The table lists the densities of states near the Fermi level of 18 crystals that contain silicon, calculated with r2SCAN in VASP 6.6.1. The geometries come from a prior relaxation with LDA. Unlike the other columns, the mean atomic mass needs no calculation beyond the formula.

| crystal | structure | DOS within 0.2 eV of the Fermi level (states/eV per atom) | mean atomic mass (u) |
|---|---|---|---|
| TaSi | P6_3/mmc | 0.761 | 104.52 |
| ZrHfV2Si4 | Pm | 0.570 | 60.49 |
| Ni2Si | P6_3/mmc | 0.520 | 48.49 |
| ZrTa3Si4 | Pmm2 | 0.389 | 93.30 |
| PdIrRuSi6 | P3m1 | 0.324 | 63.14 |
| Ni4Si3Ge | R3 | 0.308 | 48.96 |
| CdSiP2 | P3m1 | 0.303 | 50.61 |
| ZrHfTi2Si4 | Pm | 0.249 | 59.72 |
| TaSiGe | Cm | 0.243 | 93.89 |
| NiPdSiGe | Pm | 0.239 | 66.46 |
| TaMoSi3Ge | P4mm | 0.218 | 72.30 |
| NbSiO4 | Cmmm | 0.185 | 30.83 |
| Si2GeC | P3m1 | 0.163 | 35.20 |
| Si3Sn2Pb3 | P3m1 | 0.103 | 117.91 |
| NaAlSi | P4/nmm | 0.086 | 26.02 |
| W3Si4Ge2 | C2/m | 0.082 | 89.90 |
| CrWSi4 | Cmmm | 0.075 | 58.03 |
| Si2Ge5C | P3m1 | 0.058 | 53.92 |

Knowing the mean atomic mass of a crystal in this table says little about its density of states near the Fermi level. Averaged over the 4 crystals that contain tantalum, the density of states near the Fermi level is 0.403 states/eV per atom. For the remaining crystals it is 0.233 states/eV per atom.